The following table gives the Poisson's ratio and lattice parameter a of 6 crystals of the Cu3Au type that contain silver, as calculated in SIESTA with WC.

\begin{tabular}{lrr}
\hline
crystal & Poisson's ratio & a (Å) \\
\hline
CuAg3 & 0.359 & 3.965 \\
ZnAg3 & 0.364 & 4.008 \\
Ag3Au & 0.376 & 4.063 \\
Ag3Sn & 0.379 & 4.197 \\
InAg3 & 0.382 & 4.175 \\
AgAu3 & 0.396 & 4.080 \\
\hline
\end{tabular}

The largest lattice parameter a in the table belongs to Ag3Sn (4.197 Å), and the smallest belongs to CuAg3 (3.965 Å). In most cases, a higher Poisson's ratio goes together with a larger lattice parameter a. One exception: AgAu3 has a higher Poisson's ratio than Ag3Sn (0.396 against 0.379), while the lattice parameter a of AgAu3 is smaller (4.080 Å against 4.197 Å).